For 6 crystals of space group P-3m1 that contain cadmium, we calculated the band gaps using SCAN as implemented in VASP, and the results are collected here. Before the calculations, the structures were relaxed using r2SCAN. The mean atomic mass is not a calculated result but follows directly from the formula.

```
crystal,band gap (eV),mean atomic mass (u)
Cd2PbS3,0.876,88.03
ZnCd2O3,0.231,56.37
Cd3SeS2,0.169,80.05
La2YCd3,0.000,117.33
LaY2Cd3,0.000,108.99
Cd3TeSe2,0.000,103.80
```

As a general tendency, the mean atomic mass is lower in crystals whose band gap is larger. Cd2PbS3 and ZnCd2O3 go against this trend: Cd2PbS3 has the larger band gap of the two (0.876 eV against 0.231 eV), yet its mean atomic mass is higher (88.03 u against 56.37 u).